The following table gives distance to the site's neighbours and change in volume per atom for 18 point defects in crystals that contain indium. The values were obtained with PBE, as implemented in Quantum ESPRESSO.

| crystal | crystal structure | defect | mean distance to neighbours (Å) | change in volume (%) |
|---|---|---|---|---|
| GaIn2As2P | P3m1 | Mg-doped, cell of 24 atoms | 2.5659 | -1.3 |
| In2AsP | R3m | Ge-doped, cell of 28 atoms | 2.4904 | -0.8 |
| Ga3InN4 | P3m1 | Al-doped, cell of 32 atoms | 1.9438 | -0.6 |
| In2AsN | Pmn2_1 | 25% S, +2.4% biaxial strain in the (001) plane | 2.6832 | -0.3 |
| Al3In3SbAs5 | Cm | 16.7% Zn | 2.5099 | -0.3 |
| InAg3 | P-6m2 | 16.7% Au | 3.0126 | -0.1 |
| InAlSb2 | R3m | Sn-doped, cell of 28 atoms | 2.7294 | 0.0 |
| GaIn3As4 | P-43m | Si-doped, cell of 32 atoms | 2.4532 | 0.2 |
| GaIn2N3 | P3m1 | 25% Cd | 2.2176 | 0.4 |
| In | bcc | Pb-doped, cell of 32 atoms | 3.3600 | 0.9 |
| InSb | zinc blende | Pb-doped, cell of 32 atoms | 2.9788 | 1.2 |
| GaInO3 | R3c | 12.5% Pb | 2.3329 | 1.2 |
| AlGaIn2O6 | P-6m2 | Sn-doped, cell of 30 atoms | 2.1383 | 1.4 |
| Ga3In3Sb4P2 | C222 | Pb-doped, cell of 24 atoms | 2.9167 | 1.6 |
| GaIn5N6 | P3m1 | 16.7% O | 2.2266 | 1.7 |
| CuInS2 | I-42d | Mn-doped, cell of 32 atoms | 2.3931 | 1.7 |
| Ga2InN3 | P-3m1 | Pb-doped, cell of 24 atoms | 2.3931 | 2.9 |
| Ga2In3As5 | I-4m2 | 20% Te | 2.9418 | 8.8 |

Among these crystals, the distance to the site's neighbours is largest for Pb-doped In, at 3.3600 Å, and smallest for Al-doped Ga3InN4, at 1.9438 Å. For these crystals, the distance to the site's neighbours and the change in volume per atom appear unrelated. The mean distance to the site's neighbours is 2.2929 Å for the 5 crystals that contain nitrogen and 2.6787 Å for all others.